Calculated band gap and effective hole mass for crystals of three elements

What follows is a table of 6 crystals of three elements. The band gap and effective hole mass in it were calculated at the PBE level with Quantum ESPRESSO. Before these calculations, the structures had been relaxed with a different method, PBEsol. Keep in mind that the mean atomic mass comes from the formula, not from the calculations.

\begin{tabular}{lrrrr}
\hline
crystal & structure & band gap (eV) & hole mass (mₑ) & mean atomic mass (u) \\
\hline
BaSr3F8 & Pm-3m & 6.7 & 2.78 & 46.01 \\
TiGeC2 & P3m1 & 1.4 & 1.30 & 36.13 \\
ZrSiC2 & P6\_3mc & 0.9 & 0.70 & 35.83 \\
Si5SnC6 & P3m1 & 0.7 & 0.62 & 27.60 \\
TlBiBr4 & Cmmm & 1.2 & 0.51 & 122.16 \\
TiSiC2 & P3m1 & 1.1 & 0.34 & 24.99 \\
\hline
\end{tabular}

In this set, BaSr3F8 has the largest band gap, 6.7 eV, and Si5SnC6 the smallest, 0.7 eV. There is a general tendency for the mean atomic mass to be higher when the band gap is larger, but it is a tendency, not a strict rule. Compare BaSr3F8 with TlBiBr4. Although BaSr3F8 has the larger band gap, 6.7 eV against 1.2 eV, its mean atomic mass of 46.01 u is lower than that of TlBiBr4, 122.16 u. Averaged over the 3 crystals that contain silicon, the band gap comes to 0.9 eV, compared with 3.1 eV for the remaining ones.